Using the unnamed code and r2SCAN, we obtained the surface energy and work function of 9 films that contain nickel, listed in the table that follows.

<table>
<tr><th>crystal</th><th>crystal structure</th><th>film</th><th>surface energy (J/m²)</th><th>work function (eV)</th></tr>
<tr><td>ZnBe6Ni(11-20)</td><td>R-3m</td><td>7.3 Å</td><td>1.76</td><td>5.005</td></tr>
<tr><td>NiSi2(311)</td><td>fluorite</td><td>4.9 Å</td><td>1.67</td><td>4.879</td></tr>
<tr><td>Al4CoNiRu2(100)</td><td>I4/mmm</td><td>10.4 Å</td><td>2.26</td><td>4.838</td></tr>
<tr><td>NiCuAgSn(010)</td><td>P2_1/m</td><td>4.3 Å</td><td>0.96</td><td>4.371</td></tr>
<tr><td>Al6NiCuPt2(11-20)</td><td>P3m1</td><td>6.2 Å</td><td>1.55</td><td>4.767</td></tr>
<tr><td>NiPdGe2(010)</td><td>P2_1/m</td><td>3.5 Å</td><td>1.15</td><td>5.025</td></tr>
<tr><td>Ni2PtRu3(100)</td><td>Pmma</td><td>7.4 Å</td><td>2.61</td><td>5.098</td></tr>
<tr><td>Al5Co2NiIr2(110)</td><td>P2/m</td><td>7.9 Å</td><td>2.76</td><td>4.438</td></tr>
<tr><td>Ni3Sn(10-10)</td><td>P6_3/mmc</td><td>13.6 Å</td><td>1.46</td><td>4.484</td></tr>
</table>

Comparing the surface energy with the work function, no clear trend emerges across these crystals. Of the crystals listed, 3 contain aluminium. Their surface energy averages 2.19 J/m², against 1.60 J/m² for the remaining ones.